Below, 14 crystals of space group P4/mmm with their bulk modulus and formation energy, each value calculated at the SevenNet-0 level in SevenNet.

```
crystal      bulk modulus (GPa)  formation energy (eV/atom)
SrLi2TaNbO7                99.8                     -2.7403
Ta2Ru9W                   282.7                     -0.1666
AlCo2Mo                   139.2                     -0.2204
Mn2FeCo                    93.9                      0.0123
La6InHgC2                  59.4                     -0.3618
ScAl2GaSb4                 54.6                     -0.2358
Ba3Hf2TaO9                160.7                     -3.2516
BaSrGe2O6                 150.6                     -2.1685
Ba2ZrNbO6                 150.9                     -3.0198
Tl2PBr                     42.1                     -0.0225
VRuSi4                    143.5                     -0.3146
Mn2FeCo9                  132.6                     -0.0029
Ta4CoRu                   176.4                      0.0979
YHF2                       75.8                     -2.7914
```

Bulk modulus ranges from 42.1 GPa for Tl2PBr to 282.7 GPa for Ta2Ru9W. Bulk modulus and formation energy show no clear relation in this table.